This table lists 11 films that contain germanium together with their surface energy and mean nearest-neighbour distance, each computed with SevenNet-0 as implemented in SevenNet.

| crystal | crystal structure | film | surface energy (J/m²) | mean nearest-neighbour distance (Å) |
|---|---|---|---|---|
| Ge3N4(0001) | P6_3/m | 6.2 Å | 1.8 | 1.80 |
| SiGePb4(101) | P4/mmm | 4.1 Å | 0.3 | 3.07 |
| TiGeO4(100) | Cmmm | 6.4 Å | 0.3 | 1.84 |
| TiCoGe(10-10) | P-62m | 15.8 Å | 2.0 | 2.45 |
| Si2GeC(10-10) | P6_3mc | 11.8 Å | 0.4 | 2.02 |
| GeSnO4(100) | Cmmm | 9.7 Å | 1.0 | 1.93 |
| CrGe(001) | P2_13 | 7.1 Å | 1.1 | 2.48 |
| Si3GeC2(100) | C2 | 5.0 Å | 1.0 | 1.90 |
| TiSiGe(100) | C2/c | 10.6 Å | 1.0 | 2.60 |
| SiGeO4(010) | P2_1/c | 6.5 Å | 0.8 | 1.78 |
| BaCo2Ge2(100) | I4/mmm | 9.9 Å | 0.8 | 2.47 |

Of the crystals considered, SiGePb4(101) has the largest mean nearest-neighbour distance, at 3.07 Å, whereas SiGeO4(010) has the smallest, at 1.78 Å. For the crystals listed, knowledge of the mean nearest-neighbour distance gives little indication of the surface energy. Comparing Ge3N4(0001) with SiGeO4(010), the mean nearest-neighbour distance is almost unchanged (1.80 Å and 1.78 Å), yet the surface energy separates them clearly, with 1.8 J/m² and 0.8 J/m².